Computed surface energy and mean nearest-neighbour distance across films that contain phosphorus

The table lists the surface energy and mean nearest-neighbour distance of 10 films that contain phosphorus, calculated with PET-MAD-S 1.6 in UPET.

| crystal | crystal structure | film | surface energy (J/m²) | mean nearest-neighbour distance (Å) |
|---|---|---|---|---|
| GaInSbP(11-20) | R3m | 4.3 Å | 0.335 | 2.449 |
| ZnCdPF(11-20) | P-6m2 | 4.0 Å | 0.359 | 2.270 |
| AlIn2AsP2(11-20) | P3m1 | 4.2 Å | 0.562 | 2.417 |
| In5SbAs2P2(100) | I-4m2 | 8.6 Å | 0.565 | 2.593 |
| Ga3SbAsP(010) | Cm | 8.2 Å | 0.636 | 2.412 |
| Al2In3P5(11-20) | R3m | 4.1 Å | 0.640 | 2.392 |
| InP(110) | zinc blende | 6.3 Å | 0.781 | 2.528 |
| AlGa4InAs2P4(010) | Cm | 17.8 Å | 0.833 | 2.382 |
| SrPd2P2(100) | I4/mmm | 8.4 Å | 0.929 | 2.479 |
| CrP2(100) | C2/m | 10.6 Å | 1.544 | 2.298 |

Across the table, knowing the surface energy of a crystal says little about its mean nearest-neighbour distance. The mean nearest-neighbour distance ranges from 2.270 Å for ZnCdPF(11-20) to 2.593 Å for In5SbAs2P2(100).